## Table of Poisson's ratio and shear modulus for crystals that contain silver

The Poisson's ratio and shear modulus given here for 6 crystals that contain silver come from PBEsol calculations in the unnamed code.

```
crystal            structure  Poisson's ratio  shear modulus (GPa)
ZnAg2SnS4              I-42m            0.370                   19
In2Ag2S3O                 Pm            0.302                   23
ZnCuAgSnS4               I-4            0.352                   24
InAg5                  P-62m            0.389                   26
InAgO2                  R-3m            0.382                   32
TaAgO3      cubic perovskite            0.318                   92
```

No clear link between Poisson's ratio and shear modulus appears here. Of these crystals, InAg5 has the highest Poisson's ratio, at 0.389, and In2Ag2S3O the lowest Poisson's ratio, at 0.302.